## Films that contain iron: density of states near the Fermi level, net spin moment per atom and work function

Calculated quantities: density of states near the Fermi level, net spin moment per atom and work function. Set: 18 films that contain iron. Method: r2SCAN. Program: the unnamed code. Atomic positions and cell parameters were taken from a preceding PBEsol relaxation.

```
crystal,crystal structure,film,DOS within 0.2 eV of the Fermi level (states/eV per atom),net moment per atom (μB),work function (eV)
FeNi3(111),–,"8 Å, Ni at the surface",0.540,1.30,5.1
Fe2Co3NiPt(100),–,"10 Å, Pt at the surface",0.785,1.76,5.1
MnFeCo2Ni2Pt2(110),–,"8 Å, Fe at the surface",0.724,1.62,5.0
FeNi(100),C2,6.0 Å,0.672,1.82,5.0
FeCo2Ru(001),–,"8 Å, Ru at the surface",0.680,2.09,4.9
Fe6PdPt(111),–,"8 Å, Pd at the surface",1.079,2.30,4.9
Mn5Fe3Ru2B10(100),–,"7 Å, Ru at the surface",0.395,0.84,4.8
GaFe6Sn(0001),–,"8 Å, Ga at the surface",0.773,1.97,4.7
Fe6SiSn(0001),–,"8 Å, Si at the surface",0.859,1.95,4.6
Mn2FeCuPd2Si2(110),–,"8 Å, Cu at the surface",0.404,1.22,4.6
Fe3CoNiPd(010),Cm,7.2 Å,0.758,1.96,4.6
FeGe(001),P2_13,4.6 Å,0.637,1.21,4.6
Fe3Sn(0001),P6_3/mmc,4.3 Å,0.804,2.05,4.6
Mn2FeCoPd2Si2(110),–,"8 Å, Co at the surface",0.409,1.35,4.5
FeCoNi(010),Imm2,8.8 Å,0.897,1.83,4.5
Fe2Ni(010),Immm,5.1 Å,0.980,2.26,4.4
FeCo5(11-20),P-6m2,7.4 Å,0.719,1.98,4.4
MnFeSeS(11-20),R3m,5.2 Å,0.290,1.58,4.3
```

Of all entries, Fe6PdPt(111) has the largest net spin moment per atom, 2.30 μB, and Mn5Fe3Ru2B10(100) the smallest, 0.84 μB. On the whole, net spin moment per atom follows density of states near the Fermi level. Entries with a higher density of states near the Fermi level mostly show a larger net spin moment per atom. The tendency does not hold for FeCoNi(010) compared with FeCo2Ru(001). Although the density of states near the Fermi level of FeCoNi(010) is higher (0.897 states/eV per atom against 0.680 states/eV per atom), its net spin moment per atom, 1.83 μB, is smaller than the 2.09 μB of FeCo2Ru(001). Mean net spin moment per atom: 1.32 μB for the 5 crystals that contain manganese, 1.88 μB for the remaining crystals.